Calculated volume per atom, formation energy and band gap of crystals that contain lead

Using VASP with PBEsol, we computed volume per atom, formation energy and band gap for 10 crystals that contain lead. The values follow.

| crystal | structure | volume per atom (Å³) | formation energy (eV/atom) | band gap (eV) |
|---|---|---|---|---|
| K4PbI6 | Pbam | 40.6 | -1.39 | 3.036 |
| SnPb4Te4Se | R3m | 31.9 | -0.39 | 0.358 |
| BaSnPbO4 | Cmc2_1 | 15.9 | -1.93 | 2.687 |
| Si2PbC3 | I-4m2 | 12.5 | 0.44 | 1.039 |
| SiGe6Pb | Amm2 | 24.8 | 0.15 | 0.000 |
| Ge5Pb4C | R3m | 27.6 | 0.62 | 0.000 |
| Ti4Pt4Sn3Pb | P-43m | 19.7 | -0.77 | 0.775 |
| Pb2SeSO6 | Pm | 15.0 | -1.25 | 2.923 |
| ZnPbS2 | Cm | 24.2 | -0.47 | 0.991 |
| MnCoPb | half-Heusler | 18.1 | 0.86 | 0.000 |

The highest formation energy belongs to MnCoPb (0.86 eV/atom), the lowest to BaSnPbO4 (-1.93 eV/atom). Where the formation energy is higher, the band gap is usually smaller. Compared with SnPb4Te4Se, Si2PbC3 has a higher formation energy (0.44 eV/atom, -0.39 eV/atom) and still a larger band gap (1.039 eV, 0.358 eV). Averaged over the 3 crystals that contain tin, the formation energy is -1.03 eV/atom. For the rest it is -0.15 eV/atom. Such calculations do not establish that each crystal can be made, and some of them exist only on paper.